This file covers 6 crystals that contain selenium. Their band gap, effective electron mass and effective hole mass are results of calculations with MS2 in GPAW, not measured values. Prior to these calculations, all structures had been relaxed using rev-vdW-DF2.

| crystal | structure | band gap (eV) | electron mass (mₑ) | hole mass (mₑ) |
|---|---|---|---|---|
| GeSnTeSe | Pm | 0.3 | 0.18 | 0.262 |
| Ge5Sn3TeSe7 | Pm | 0.6 | 0.22 | 0.341 |
| Ge4TeSe2S | Pm | 0.6 | 0.26 | 0.319 |
| GeSnSeS | Pm | 0.6 | 0.32 | 0.350 |
| ZnSnSeS | R3m | 0.9 | 0.42 | 0.422 |
| WMoTe2Se2 | P3m1 | 0.6 | 0.54 | 1.145 |

Crystals with a larger effective electron mass tend to have a larger effective hole mass as well, although the relation is not strict. The tendency does not hold for Ge4TeSe2S and Ge5Sn3TeSe7. Although the effective electron mass of Ge4TeSe2S is larger (0.26 mₑ compared with 0.22 mₑ), its effective hole mass, 0.319 mₑ, is smaller than that of Ge5Sn3TeSe7, 0.341 mₑ.